PBEsol+D3(BJ) calculations in GPAW 26.7.0 supplied the minimum direct gaps of the 11 crystals that contain cadmium in the following table. Before these calculations, all structures were relaxed with PBE. Only the mean atomic mass is not a computed value. It is given by the formula of each crystal.

| crystal | structure | mean atomic mass (u) | minimum direct gap (eV) |
|---|---|---|---|
| Sr3CdF8 | Pm-3m | 43.94 | 4.691 |
| MgAl4CdO8 | F-43m | 26.62 | 3.394 |
| CdF2 | fluorite | 50.14 | 3.243 |
| CdSO4 | Pmn2_1 | 34.74 | 3.131 |
| Mg2Cd2P2BrCl | C2 | 56.34 | 1.884 |
| Zn2CdS3 | I-4m2 | 56.56 | 1.426 |
| Mg2Cd3Te4S | Cm | 92.83 | 1.021 |
| Mg2Cd2TeSe3 | Cm | 79.74 | 0.923 |
| MgZnCd2Te4 | Cm | 103.11 | 0.902 |
| ZnCdTe2 | R3m | 108.25 | 0.533 |
| CdS | NiAs type | 72.23 | 0.404 |

The minimum direct gap ranges from 0.404 eV for CdS to 4.691 eV for Sr3CdF8. The mean atomic mass and the minimum direct gap broadly run against each other: crystals whose mean atomic mass is higher mostly have a smaller minimum direct gap. The tendency fails for Mg2Cd3Te4S relative to CdS: the mean atomic mass is higher for Mg2Cd3Te4S (92.83 u, as against 72.23 u), whereas the minimum direct gap is larger (1.021 eV, as against 0.404 eV). A mean minimum direct gap of 0.845 eV is found for the 4 crystals that contain tellurium, and of 2.596 eV for the rest.

Whether all of these crystals can actually be made is not established by calculations of this kind, and some exist only as theoretical structures.